# Films that contain oxygen, calculated ionisation energy and minimum direct gap

The table lists ionisation energy and minimum direct gap for 16 films that contain oxygen, calculated with revPBE in SIESTA. The underlying structures come from a prior relaxation with PBEsol.

| crystal | crystal structure | film | ionisation energy (eV) | minimum direct gap (eV) |
|---|---|---|---|---|
| TiGe2O6(001) | C2 | 17.3 Å | 8.1 | 3.70 |
| Sc2O3(0001) | R-3c | 9.4 Å | 7.9 | 4.26 |
| HfSiO4(110) | I4_1/amd | 4.7 Å | 7.6 | 4.17 |
| Ga2O3(100) | C2/m | 6.0 Å | 6.9 | 2.37 |
| InHO2(100) | Pmn2_1 | 6.6 Å | 6.5 | 1.93 |
| ZrZnO3(11-20) | R3c | 10.6 Å | 6.4 | 3.43 |
| Li2TiO3(010) | C2/c | 12.8 Å | 6.2 | 1.94 |
| SiGeO4(001) | P-42_1m | 11.2 Å | 6.1 | 0.90 |
| MgSiO3(001) | C2/m | 11.0 Å | 5.8 | 2.78 |
| SnO2(001) | rutile | 4.8 Å | 5.8 | 0.70 |
| CdTiO3(10-11) | R-3 | 13.0 Å | 5.8 | 2.99 |
| HfO2(100) | P4_2/nmc | 7.1 Å | 5.5 | 3.91 |
| ZrTiO4(100) | C2/m | 15.2 Å | 5.5 | 2.09 |
| La2MgTiO6(010) | P2_1/c | 5.6 Å | 5.0 | 3.48 |
| Sr2HfSnO6(100) | I4/m | 5.7 Å | 4.8 | 3.28 |
| LuYO3(11-20) | P3m1 | 5.4 Å | 3.4 | 2.80 |

The minimum direct gap and the ionisation energy show no clear relation in this table. TiGe2O6(001) has the highest ionisation energy in the table, 8.1 eV. The lowest ionisation energy, 3.4 eV, belongs to LuYO3(11-20).